**Density of states near the Fermi level and mean nearest-neighbour distance across crystals of three elements**

Here are 16 crystals of three elements with their density of states near the Fermi level and mean nearest-neighbour distance. These values come from r2SCAN calculations run in VASP.

| crystal | DOS within 0.2 eV of the Fermi level (states/eV per atom) | mean nearest-neighbour distance (Å) |
|---|---|---|
| Al5CuW2 (P4/mmm) | 0.09 | 2.66 |
| LaAlGe (I4_1md) | 0.19 | 2.74 |
| Li2InSn (Heusler) | 0.25 | 2.93 |
| NaMoO2 (R-3m) | 0.26 | 2.17 |
| Al4CuPt (Cmmm) | 0.31 | 2.52 |
| In4Au3Sn2 (P3m1) | 0.33 | 2.86 |
| MoSiC2 (R3m) | 0.36 | 1.93 |
| Ag2PdSn (Pm) | 0.36 | 2.86 |
| TaWAs2 (Pmm2) | 0.40 | 2.58 |
| ZrVC2 (R-3m) | 0.44 | 2.18 |
| Hf3Ga2Cu4 (P-62m) | 0.45 | 2.52 |
| Ni4CuSn5 (P4/m) | 0.50 | 2.69 |
| ScNi3B2 (P6/mmm) | 0.60 | 2.19 |
| TiTaGe2 (P4/mmm) | 0.69 | 2.78 |
| TiNbRu2 (P4/mmm) | 0.70 | 2.67 |
| HfTiMo2 (P2/m) | 1.04 | 2.71 |

Sorting by mean nearest-neighbour distance doesn't put the density of states near the Fermi level values in any recognisable order for this table.